# Crystals of space group Pm and their calculated band gap and volume per atom

This entry collects the band gap and volume per atom of 10 crystals of space group Pm. The values are results of LDA calculations performed with CP2K. The mean atomic mass given in the table is determined by the composition alone and does not derive from the calculations. Band gaps from LDA tend to be smaller than experimental values. LDA usually gives volumes slightly smaller than measured ones, and hence densities that are slightly too high.

| crystal | band gap (eV) | mean atomic mass (u) | volume per atom (Å³) |
|---|---|---|---|
| Al3GaInSb5 | 0.360 | 87 | 29.3 |
| AlGaIn2SbAs3 | 0.000 | 84 | 26.3 |
| Mo4Te7S | 0.433 | 109 | 23.9 |
| Si3Ge11Sn2 | 0.000 | 70 | 22.6 |
| Si3Ge8Sn6C3 | 0.000 | 71 | 20.9 |
| MoSeS | 0.619 | 69 | 18.3 |
| ZrTi3O8 | 2.999 | 30 | 16.8 |
| LaIn4Bi3O12 | 2.688 | 71 | 13.6 |
| ZrTiSnPb3O9 | 2.557 | 68 | 13.1 |
| Al2GaAsN4 | 0.266 | 32 | 11.2 |

At the upper end of the range in volume per atom stands Al3GaInSb5, with 29.3 Å³. At the lower end stands Al2GaAsN4, with 11.2 Å³. In general, a larger volume per atom is accompanied by a higher mean atomic mass, though the relation is not strict. The tendency does not hold for MoSeS and LaIn4Bi3O12. With a volume per atom of 18.3 Å³, MoSeS lies above LaIn4Bi3O12 at 13.6 Å³, yet the mean atomic mass of MoSeS is lower, with 69 u against 71 u. ZrTi3O8 and ZrTiSnPb3O9 also run counter to the general trend: with 16.8 Å³ against 13.1 Å³, ZrTi3O8 has the larger volume per atom, while its mean atomic mass (30 u) is lower than that of ZrTiSnPb3O9 (68 u). The mean volume per atom is 14.5 Å³ for the 3 crystals that contain oxygen, as against 21.8 Å³ for the rest of the table.